**Crystals that contain manganese: calculated volume per atom, net spin moment per atom outside the frozen 4f shells and formation energy**

For 17 crystals that contain manganese, the volume per atom, net spin moment per atom outside the frozen 4f shells and formation energy were calculated with PBE in VASP 6.6.1. The values are collected in the following table. The mean atomic mass in the table is not a calculated result but follows directly from the chemical formula.

| crystal | structure | volume per atom (Å³) | net moment per atom, without frozen 4f (μB) | mean atomic mass (u) | formation energy (eV/atom) |
|---|---|---|---|---|---|
| NdMn4Al8 | I4/mmm | 15.51 | 0.0 | 44.60 | −0.33 |
| DyMnAl4 | Pmma | 17.66 | 0.2 | 54.23 | −0.36 |
| SmMn5Cr2C2 | Cmmm | 11.35 | 0.2 | 55.31 | 0.09 |
| Er2Mn17B3 | R-3m | 12.09 | 0.1 | 59.13 | −0.06 |
| Tm2Mn3Ni9P7 | P-6 | 12.28 | 0.0 | 59.42 | −0.74 |
| TmMnAl3 | Pnma | 17.98 | 0.3 | 60.96 | −0.32 |
| Dy2Mn6P5 | I4/mmm | 14.06 | 0.0 | 62.27 | −0.79 |
| ErMn2SiB | Cmcm | 13.96 | 0.4 | 63.21 | −0.41 |
| Er2Mn17Fe4 | I4/mmm | 13.13 | 0.7 | 64.86 | 0.24 |
| Er2Mn5Fe6Co6 | R-3m | 12.82 | 0.9 | 68.31 | −0.04 |
| Nd2Mn3FeGe4 | P-4m2 | 17.49 | 0.0 | 79.97 | −0.46 |
| DyHo3Mn4P4 | Pmmn | 17.23 | 0.0 | 83.41 | −0.80 |
| HoMn6Zn2Sn4 | P6/mmm | 17.10 | 1.1 | 84.63 | −0.03 |
| Sm2Mn4Al5Pt3 | Cmcm | 17.31 | 0.0 | 88.62 | −0.54 |
| Tb2MgMn2 | P4/mbm | 22.55 | 1.0 | 90.41 | 0.12 |
| Ho2ErMn4Sn4 | Immm | 21.63 | 1.2 | 108.34 | −0.25 |
| Ho2Mn3Os | Ama2 | 17.11 | 0.0 | 114.15 | −0.11 |

With 0.24 eV/atom, the formation energy of Er2Mn17Fe4 is the highest in the table. That of DyHo3Mn4P4, −0.80 eV/atom, is the lowest. In general, a higher formation energy goes with a larger net spin moment per atom outside the frozen 4f shells, although the trend is not strict.

The trend does not hold for SmMn5Cr2C2 and Ho2ErMn4Sn4. Although the formation energy of SmMn5Cr2C2 is higher, at 0.09 eV/atom compared with −0.25 eV/atom, its net spin moment per atom outside the frozen 4f shells is smaller: 0.2 μB against 1.2 μB. Of the crystals in the table, 3 contain phosphorus. Their mean formation energy is −0.78 eV/atom, against −0.18 eV/atom for the others. Densities calculated with PBE usually come out slightly low, because the volumes are slightly larger than measured.